### Calculated mean nearest-neighbour distance and band gap of crystals that contain barium

The following table contains the mean nearest-neighbour distance and band gap of 8 crystals that contain barium. These values were obtained by calculation with PBE+D3(BJ), run in CP2K.

\begin{tabular}{lrrr}
\hline
crystal & structure & mean nearest-neighbour distance (Å) & band gap (eV) \\
\hline
BaClF & P4/nmm & 2.8412 & 5.40 \\
Ba2CuTe3 & P-6 & 2.8006 & 0.00 \\
Ba2SrPbI2Cl2F4 & Pm & 2.8081 & 3.85 \\
BaB6 & Pm-3m & 1.9413 & 0.00 \\
Ba3PN & Pm-3m & 2.9327 & 0.00 \\
BaCd2Sb2 & P-3m1 & 3.0195 & 0.00 \\
K2BaS2 & P-3m1 & 3.1013 & 2.75 \\
BaBiSe2Br & I4mm & 3.0580 & 0.00 \\
\hline
\end{tabular}

Within this table, the mean nearest-neighbour distance showed no consistent dependence on the band gap. Of the crystals in the table, K2BaS2 had the largest mean nearest-neighbour distance, at 3.1013 Å, and BaB6 the smallest, at 1.9413 Å.